Using VASP 6.6.1 with PBE, we calculated the ionisation energy and surface energy for 9 films with (100) faces. The table shows what came out.

```
crystal	crystal structure	film	ionisation energy (eV)	surface energy (J/m²)
NaCuO2(100)	C2/m	5.7 Å	5.60	0.219
RbAlF4(100)	P4/mbm	7.8 Å	7.41	0.362
TiO2(100)	C2/m	5.9 Å	7.85	0.373
Ga2In3As5(100)	I-4m2	4.3 Å	5.04	0.382
Na2La2Sb2O(100)	Imm2	9.4 Å	3.15	0.520
LiNiO2(100)	C2/m	4.8 Å	6.63	0.638
GeSnO4(100)	P-42_1m	7.0 Å	7.97	0.862
HfSnO4(100)	Cmmm	10.3 Å	7.25	0.972
HfTiO4(100)	P2_1	4.9 Å	7.37	1.108
```

We see no clear link between the surface energy and the ionisation energy among these crystals. Of the crystals in the table, HfTiO4(100) has the highest surface energy, at 1.108 J/m², and NaCuO2(100) has the lowest surface energy, at 0.219 J/m².